This table gives the density of states near the Fermi level, degree of spin polarisation near the Fermi level and maximum atomic spin moment of 8 crystals that contain chromium as calculated with SCAN in VASP. The column of mean atomic mass comes from the formula, not from the calculations.

| crystal | DOS within 0.2 eV of the Fermi level (states/eV per atom) | degree of spin polarisation (%) | max. spin moment of an atom (μB) | mean atomic mass (u) |
|---|---|---|---|---|
| TiVCrN3 (P3m1) | 0.4 | 31 | 2.70 | 32.14 |
| Cr4CN3 (Pm-3m) | 0.4 | 78 | 2.78 | 32.75 |
| CrN (rock salt) | 0.2 | 62 | 2.81 | 33.00 |
| BaCrO3 (cubic perovskite) | 0.7 | 100 | 2.11 | 47.46 |
| Cr3GaP (Pm-3m) | 0.7 | 45 | 2.88 | 51.34 |
| HfTiCrN3 (I4mm) | 0.3 | 24 | 2.43 | 53.40 |
| ZrHfCrN3 (I4mm) | 0.3 | 7 | 2.96 | 60.62 |
| LaCrGe3 (P6_3/mmc) | 0.4 | 20 | 2.24 | 81.76 |

Crystals with a higher mean atomic mass tend to have a lower degree of spin polarisation near the Fermi level. The mean atomic mass of BaCrO3 is higher than that of TiVCrN3, 47.46 u compared with 32.14 u, and still its degree of spin polarisation near the Fermi level is higher: 100 % for BaCrO3, 31 % for TiVCrN3. Although TiVCrN3 (32.14 u) and Cr4CN3 (32.75 u) hardly differ in mean atomic mass, the degree of spin polarisation near the Fermi level is 31 % for the first and 78 % for the second.

Whether each of these crystals can actually be made is not something these calculations answer. Some of them exist only on paper.